Comparison of point defects in crystals that contain oxygen by maximum atomic spin moment and gap between filled and empty levels

All values below come from LDA calculations in CP2K 2026.2 and give the maximum atomic spin moment and gap between filled and empty levels of 10 point defects in crystals that contain oxygen. The geometries are those relaxed beforehand with PBEsol.

| crystal | crystal structure | defect | max. spin moment of an atom (μB) | gap between filled and empty levels (eV) |
|---|---|---|---|---|
| V2MnO6 | C2/m | O interstitial, cell of 28 atoms | 4.42 | 0.54 |
| AlFeAs2O6 | R3m | As-on-Fe antisite, cell of 40 atoms | 4.09 | 0.32 |
| SiO2 | P3_221 | 16.7% N | 0.87 | 0.25 |
| Al3GaO6 | Cm | P-doped, cell of 30 atoms | 0.60 | 0.17 |
| YSc3O6 | R3 | Y vacancy, cell of 39 atoms | 0.56 | 0.05 |
| Sc2GaInO6 | R3 | Sc vacancy (site 1 of 2), cell of 39 atoms | 0.46 | 0.00 |
| ScIn3O6 | R3 | 8.33% Cd | 0.13 | 0.00 |
| Ga2CdO4 | spinel | 12.5% N | 0.61 | 0.00 |
| ZnGa4CdO8 | F-43m | Ni-doped, cell of 28 atoms | 0.71 | 0.00 |
| KNaTiO3 | C2/c | K vacancy, cell of 35 atoms | 0.09 | 0.00 |

- Sorting by gap between filled and empty levels roughly sorts by maximum atomic spin moment too: the larger the gap between filled and empty levels, the larger the maximum atomic spin moment, on the whole.
- Compare the Y vacancy in YSc3O6 with Ni-doped ZnGa4CdO8: the gap between filled and empty levels of the Y vacancy in YSc3O6 is larger at 0.05 eV (against 0.00 eV), but its maximum atomic spin moment of 0.56 μB is smaller than the 0.71 μB of Ni-doped ZnGa4CdO8.
- Averaged over the 3 crystals that contain scandium, the gap between filled and empty levels is 0.02 eV. The others average 0.18 eV.